# Surface energy and mean nearest-neighbour distance of films with (010) faces that contain oxygen

Using MACE 0.3.16 at the MACE-MPA-0 level, we calculated the surface energy and mean nearest-neighbour distance of 10 films with (010) faces that contain oxygen. The values are listed below.

```
crystal         crystal structure    film  surface energy (J/m²)  mean nearest-neighbour distance (Å)
Si2N2O(010)                Cmc2_1  11.0 Å                    2.0                                 1.66
Ca2SnO4(010)                 Pbam  14.5 Å                    1.3                                 2.16
In2O3(010)                   Pbcn  11.2 Å                    1.3                                 2.14
Sc2TiSiO7(010)                 Cm  13.1 Å                    1.3                                 1.79
Li2ZnGeO4(010)               C2/m   4.4 Å                    1.2                                 1.89
TiIrO4(010)                P2_1/c   9.7 Å                    1.1                                 1.93
Ag2PdO2(010)                 Immm   6.8 Å                    0.7                                 2.13
YWO4(010)                    Cmmm   6.9 Å                    0.6                                 2.04
TaNbO5(010)                P2_1/m   7.7 Å                    0.6                                 1.88
CrPbO4(010)                  Cmmm  13.4 Å                    0.5                                 2.00
```

The surface energy ranges from 0.5 J/m² for CrPbO4(010) to 2.0 J/m² for Si2N2O(010). For this set of crystals, the surface energy neither rises nor falls consistently with the mean nearest-neighbour distance.